## Crystals of two elements: formation energy, mean nearest-neighbour distance, elastic constant C44 and elastic constant C12

The formation energy, mean nearest-neighbour distance, elastic constant C44 and elastic constant C12 of 7 crystals of two elements in this table come from SevenNet-l3i5 calculations in SevenNet.

```
crystal            formation energy (eV/atom)  mean nearest-neighbour distance (Å)  C44 (GPa)  C12 (GPa)
HfO2 (rutile)                          −3.534                                 2.10       95.5      187.8
CoSi2 (fluorite)                       −0.494                                 2.32       54.3      171.6
TiC (zinc blende)                      −0.163                                 2.05       52.9      148.9
SiO2 (P3_121)                          −2.792                                 1.63       50.6       −1.4
ScAg (CsCl type)                       −0.286                                 2.98       28.2       62.3
Ge7C (P-43m)                            0.277                                 2.24       23.4       51.7
Nb2Se5 (I4/mmm)                        −0.299                                 2.50        5.9       55.3
```

A higher elastic constant C44 is mostly found in crystals whose elastic constant C12 is higher. Compare Nb2Se5 and SiO2: the elastic constant C12 is higher for Nb2Se5 (55.3 GPa, against −1.4 GPa), but the elastic constant C44 is lower (5.9 GPa, against 50.6 GPa). HfO2 has the highest elastic constant C44 in the table, 95.5 GPa, and Nb2Se5 the lowest, 5.9 GPa.